Surface energy and mean nearest-neighbour distance of films with (110) faces

Calculated values of the surface energy and mean nearest-neighbour distance are reported for 12 films with (110) faces. UPET 0.3.1 was used throughout, with PET-MAD-S 1.6 as the method.

\begin{tabular}{lrrrr}
\hline
crystal & crystal structure & film & surface energy (J/m²) & mean nearest-neighbour distance (Å) \\
\hline
AlCuS2(110) & I-42d & 7.5 Å & 0.6 & 2.215 \\
Zn2PdPt(110) & Pmmm & 6.6 Å & 1.4 & 2.595 \\
HfTiSi2(110) & P2\_1/m & 9.0 Å & 2.3 & 2.499 \\
SrB6(110) & Pm-3m & 11.9 Å & 3.2 & 1.868 \\
ZrAu2(110) & I4/mmm & 7.5 Å & 1.4 & 2.877 \\
TiTa2W2C5(110) & I4/mmm & 8.8 Å & 1.1 & 2.097 \\
ScBi(110) & rock salt & 14.7 Å & 1.0 & 2.966 \\
GaAgSe2(110) & I-42d & 6.4 Å & 0.4 & 2.413 \\
AlRu(110) & CsCl type & 10.5 Å & 2.4 & 2.562 \\
TiN(110) & rock salt & 7.4 Å & 3.1 & 2.027 \\
Sc3In2N5(110) & I4/mmm & 9.1 Å & 1.2 & 2.219 \\
TiCu(110) & P4/nmm & 6.6 Å & 2.2 & 2.533 \\
\hline
\end{tabular}

For the crystals in the table, the surface energy gives no clear indication of the mean nearest-neighbour distance. The smallest mean nearest-neighbour distance is obtained for SrB6(110), with 1.868 Å, and the largest for ScBi(110), with 2.966 Å.